For 14 crystals of four elements I calculated the maximum zone-centre phonon frequency without LO shift and density with r2SCAN, running the calculations in the unnamed plane-wave code. The results are in the table that follows.

| crystal | structure | max. phonon at Γ, no LO shift (cm⁻¹) | density (g/cm³) |
|---|---|---|---|
| ScAlBN3 | P3m1 | 1055.3 | 3.4 |
| HfTiPb2O6 | I4mm | 816.2 | 9.1 |
| B7Sb2As2P3 | R3m | 796.3 | 4.7 |
| Ba2LaTaO6 | R-3 | 785.0 | 7.1 |
| YScAl2N4 | P4/mmm | 780.8 | 4.6 |
| YScAl2O6 | Imm2 | 777.1 | 4.8 |
| ZrHf2TaN4 | I-4m2 | 556.4 | 12.4 |
| Al3Ga2InP6 | P3m1 | 467.9 | 3.4 |
| Mg3TeSeS | P3m1 | 375.0 | 3.2 |
| Al2GaInSb4 | Pmm2 | 319.2 | 4.9 |
| Zn3Cd2SeS4 | I-4m2 | 316.4 | 4.7 |
| Cs2AlAgCl6 | Fm-3m | 307.7 | 3.8 |
| Hg5TeSeS3 | R3m | 268.6 | 7.6 |
| KNaGa2Te4 | I422 | 227.7 | 4.8 |

As far as this table goes, the maximum zone-centre phonon frequency without LO shift does not follow the density in any recognisable way. Of all the crystals here, ScAlBN3 has the highest maximum zone-centre phonon frequency without LO shift (1055.3 cm⁻¹), while KNaGa2Te4 has the lowest (227.7 cm⁻¹).